This entry collects 13 crystals that contain titanium. For each one, the volume per atom, density of states near the Fermi level and formation energy were calculated with optB88-vdW, and the runs were done in VASP 6.6.1.

| crystal | structure | volume per atom (Å³) | DOS within 0.2 eV of the Fermi level (states/eV per atom) | formation energy (eV/atom) |
|---|---|---|---|---|
| Ti3Cu | Cu3Au type | 15.47 | 1.674 | 0.002 |
| TiNbMo2 | Heusler | 16.31 | 1.129 | −0.097 |
| Li2TiAl | Heusler | 14.75 | 0.607 | 0.037 |
| Hf4TiN5 | R-3m | 11.27 | 0.342 | −1.956 |
| TiTaW2 | Pmmm | 16.52 | 1.266 | −0.033 |
| ZrTi2N3 | I4/mmm | 10.58 | 0.394 | −1.908 |
| TiAl2Ag | P3m1 | 16.76 | 0.948 | −0.047 |
| Ti3In | P4/mmm | 18.05 | 1.760 | −0.077 |
| HfTiC2 | R-3m | 11.39 | 0.147 | −1.000 |
| Zr4TiN5 | R-3m | 11.64 | 0.366 | −1.954 |
| TiAlNi2 | Heusler | 12.72 | 0.880 | −0.644 |
| TiAl2W5 | P-4m2 | 15.63 | 0.500 | −0.126 |
| HfTi2N3 | I4/mmm | 10.42 | 0.382 | −1.946 |

There is a general tendency for a higher density of states near the Fermi level to go with a larger volume per atom. Do not expect it to hold for every pair. There are exceptions, Ti3Cu among them. Its density of states near the Fermi level (1.674 states/eV per atom) is higher than that of TiAl2Ag (0.948 states/eV per atom), while its volume per atom (15.47 Å³) is smaller than that of TiAl2Ag (16.76 Å³).

Among these crystals, 4 contain nitrogen. Their mean volume per atom is 10.98 Å³, while the rest have a mean volume per atom of 15.29 Å³. Of all entries, Ti3In has the largest volume per atom (18.05 Å³) and HfTi2N3 has the smallest volume per atom (10.42 Å³).